# Point defects in crystals that contain phosphorus: calculated density of states near the Fermi level, change in volume per atom, distance to the site's neighbours and substitution energy

Using GPAW with PBE, we calculated the density of states near the Fermi level, change in volume per atom, distance to the site's neighbours and substitution energy of 6 point defects in crystals that contain phosphorus, and the results are collected in the table.

```json
[
  {"crystal": "SrCuP", "crystal structure": "P6_3/mmc", "defect": "Si-doped, cell of 24 atoms", "DOS within 0.4 eV of the Fermi level (states/eV per atom)": 0.2, "change in volume (%)": 1.183, "mean distance to neighbours (Å)": 2.39, "substitution energy (eV)": 1.41},
  {"crystal": "ZnGeAsP", "crystal structure": "R3m", "defect": "Al-doped, cell of 28 atoms", "DOS within 0.4 eV of the Fermi level (states/eV per atom)": 0.2, "change in volume (%)": 0.560, "mean distance to neighbours (Å)": 2.43, "substitution energy (eV)": -0.57},
  {"crystal": "CuSi2P3", "crystal structure": "P3m1", "defect": "As-doped, cell of 24 atoms", "DOS within 0.4 eV of the Fermi level (states/eV per atom)": 0.4, "change in volume (%)": 1.347, "mean distance to neighbours (Å)": 2.43, "substitution energy (eV)": 0.35},
  {"crystal": "Ir2P", "crystal structure": "antifluorite", "defect": "As-doped, cell of 24 atoms", "DOS within 0.4 eV of the Fermi level (states/eV per atom)": 0.4, "change in volume (%)": 1.319, "mean distance to neighbours (Å)": 2.48, "substitution energy (eV)": 1.39},
  {"crystal": "Nb4AsP3", "crystal structure": "Pmm2", "defect": "Te-doped, cell of 32 atoms", "DOS within 0.4 eV of the Fermi level (states/eV per atom)": 0.3, "change in volume (%)": 1.336, "mean distance to neighbours (Å)": 2.70, "substitution energy (eV)": 1.29},
  {"crystal": "Sc2PBr3", "crystal structure": "P4/mmm", "defect": "Se-doped, cell of 24 atoms", "DOS within 0.4 eV of the Fermi level (states/eV per atom)": 0.3, "change in volume (%)": 1.131, "mean distance to neighbours (Å)": 2.85, "substitution energy (eV)": -1.76}
]
```

Crystals with a higher density of states near the Fermi level mostly have a larger change in volume per atom as well, though not without exceptions. Consider As-doped Ir2P and Te-doped Nb4AsP3. Although the density of states near the Fermi level of As-doped Ir2P is higher (0.4 states/eV per atom against 0.3 states/eV per atom), its change in volume per atom is smaller: 1.319 % against 1.336 %. Values of change in volume per atom range from 0.560 % for Al-doped ZnGeAsP up to 1.347 % for As-doped CuSi2P3.

Defect energies here are for neutral defects, with atoms exchanged with the pure elements.